# Computed band gaps of crystals of space group P2_13

In this experiment 8 crystals of space group P2_13 were calculated with r2SCAN in VASP 6.6.1, and their band gaps are set out below. No relaxation was performed at this stage. The structures had already been relaxed with PBEsol. The mean atomic mass is not a calculated result. It follows directly from the chemical formula.

| crystal | mean atomic mass (u) | band gap (eV) |
|---|---|---|
| NaClO3 | 21 | 6.20 |
| NaBrO3 | 30 | 4.94 |
| NaIO3 | 40 | 4.20 |
| RuSi | 65 | 0.31 |
| AlPd | 67 | 0.00 |
| RuGe | 87 | 0.20 |
| GaPd | 88 | 0.00 |
| PtGe | 134 | 0.00 |

Down the group the band gap falls at each step: NaClO3 6.20 eV, NaBrO3 4.94 eV, NaIO3 4.20 eV. On the whole, the band gap is smaller where the mean atomic mass is higher. A departure from this is found for RuGe and AlPd. Although the mean atomic mass of RuGe is higher (87 u versus 67 u), its band gap is larger (0.20 eV versus 0.00 eV). A mean band gap of 5.11 eV is found for the 3 crystals that contain oxygen, and of 0.10 eV for the rest.